# Crystals that contain phosphorus: computed elastic constant C12, Debye temperature and mean nearest-neighbour distance

Listed are 17 crystals that contain phosphorus with their elastic constant C12, Debye temperature and mean nearest-neighbour distance, all calculated with PET-OMat-S as implemented in UPET.

```
crystal	C12 (GPa)	elastic Debye temperature (K)	mean nearest-neighbour distance (Å)
In4Sb2PN (R3m)	43	134.8	2.54
CoPO4 (P3_121)	14	316.1	1.60
AlGa6As4P3 (R3m)	38	360.5	2.43
LaEuVPO8 (I-4m2)	25	367.9	1.78
Al2Ga3As2P3 (R3m)	42	401.1	2.41
YP (rock salt)	27	415.4	2.84
TaP (I4_1md)	165	427.6	2.53
Li2Zn2AsP (R3m)	26	444.5	2.52
Al3AsP2 (P3m1)	47	474.1	2.40
Ta2WMoP4 (P3m1)	119	475.0	2.49
Ta2CrMoP4 (P3m1)	111	492.0	2.45
AlP (wurtzite)	59	539.2	2.38
AlGa2PN2 (I-4m2)	51	544.5	2.04
LiZrSiP (P4/nmm)	48	569.0	2.56
Co2P (antifluorite)	110	581.4	2.23
TiCoP (half-Heusler)	123	586.5	2.36
VFeP (half-Heusler)	129	636.6	2.31
```

Among these crystals, the highest elastic constant C12 belongs to TaP and the lowest elastic constant C12 to CoPO4. Crystals with a higher elastic constant C12 mostly have a higher Debye temperature as well, though not without exception. Compare TaP with LiZrSiP: the elastic constant C12 is 165 GPa against 48 GPa, while the Debye temperature is 427.6 K against 569.0 K, so the Debye temperature of TaP is lower despite its higher elastic constant C12. Another counterexample comes from In4Sb2PN, whose elastic constant C12 (43 GPa) is higher than that of Li2Zn2AsP (26 GPa). Its Debye temperature, however, is lower, at 134.8 K versus 444.5 K for Li2Zn2AsP. The 3 crystals that contain tantalum have a mean elastic constant C12 of 132 GPa, the others one of 56 GPa.